# Computed surface energy and mean nearest-neighbour distance of films with (10-11) faces

The following 15 films with (10-11) faces were calculated with PET-OMat-S in UPET 0.3.1, and the table reports their surface energy and mean nearest-neighbour distance.

```
crystal          crystal structure    film  surface energy (J/m²)  mean nearest-neighbour distance (Å)
NaIn2(10-11)                P6/mmm   8.3 Å                    0.3                                3.137
Sb3Te2(10-11)                 R-3m  10.9 Å                    0.3                                2.979
Ag2Au(10-11)             CdI2 type   7.2 Å                    0.7                                2.906
LaGa2(10-11)                P6/mmm   5.7 Å                    0.8                                2.805
Sn4As3(10-11)                 R-3m   7.2 Å                    0.4                                2.772
Pt3Te4(10-11)                 R-3m   3.5 Å                    0.4                                2.589
Ta6V7(10-11)                  R-3m   8.5 Å                    2.6                                2.581
AlCu4(10-11)                  R-3m   9.2 Å                    1.3                                2.481
AlGaFe3(10-11)                R-3m  16.7 Å                    1.7                                2.475
Cu3Pd2(10-11)                 R-3m   4.7 Å                    1.6                                2.457
Cr7W6(10-11)                  R-3m  12.4 Å                    3.2                                2.455
NbCo6Ge6(10-11)             P6/mmm  11.2 Å                    1.4                                2.422
NbFe6Ge6(10-11)             P6/mmm   3.8 Å                    1.2                                2.400
Co6MoSi6(10-11)             P6/mmm  11.0 Å                    2.0                                2.327
CrB2(10-11)                 P6/mmm   9.6 Å                    1.4                                1.856
```

The mean nearest-neighbour distances range from 1.856 Å for CrB2(10-11) to 3.137 Å for NaIn2(10-11). The mean nearest-neighbour distances and surface energies broadly run against each other: where the mean nearest-neighbour distance is larger, the surface energy is mostly lower. One departure concerns Ta6V7(10-11) and NbFe6Ge6(10-11). The mean nearest-neighbour distance is 2.581 Å for Ta6V7(10-11) and 2.400 Å for NbFe6Ge6(10-11), while the surface energy is 2.6 J/m² and 1.2 J/m² respectively, so the surface energy of Ta6V7(10-11) is higher despite the larger mean nearest-neighbour distance.